## Crystals of space group I4mm that contain sulfur and their maximum zone-centre phonon frequency without LO shift, minimum optical phonon frequency and mean nearest-neighbour distance

The table below lists maximum zone-centre phonon frequency without LO shift, minimum optical phonon frequency and mean nearest-neighbour distance for 9 crystals of space group I4mm that contain sulfur, all calculated with PET-OMat-S in UPET.

```
crystal,"max. phonon at Γ, no LO shift (cm⁻¹)",min. optical phonon at Γ (cm⁻¹),mean nearest-neighbour distance (Å)
RuMoS5,523.22,-137.90,2.24
HfMoS5,490.05,-74.91,2.29
TaVS5,474.56,-107.21,2.25
Ni6SiS2,441.63,53.29,2.28
Ni6SbS2,422.33,-72.04,2.30
Cd4SnTe2S3,283.07,-97.97,2.69
Ge4SnTe2S3,281.15,-131.47,2.65
Mg2SnSe2S,256.35,-84.82,2.66
Cd2SnSe2S,206.40,-35.29,2.75
```

A larger mean nearest-neighbour distance goes, on the whole, with a lower maximum zone-centre phonon frequency without LO shift. Compared with TaVS5, HfMoS5 has a larger mean nearest-neighbour distance, 2.29 Å against 2.25 Å. Even so, its maximum zone-centre phonon frequency without LO shift of 490.05 cm⁻¹ is higher than that of TaVS5, 474.56 cm⁻¹. In this set the mean nearest-neighbour distance is largest for Cd2SnSe2S (2.75 Å) and smallest for RuMoS5 (2.24 Å).

Imaginary phonon frequencies appear in the table with a negative sign. If one is present, the structure is not stable in the form shown.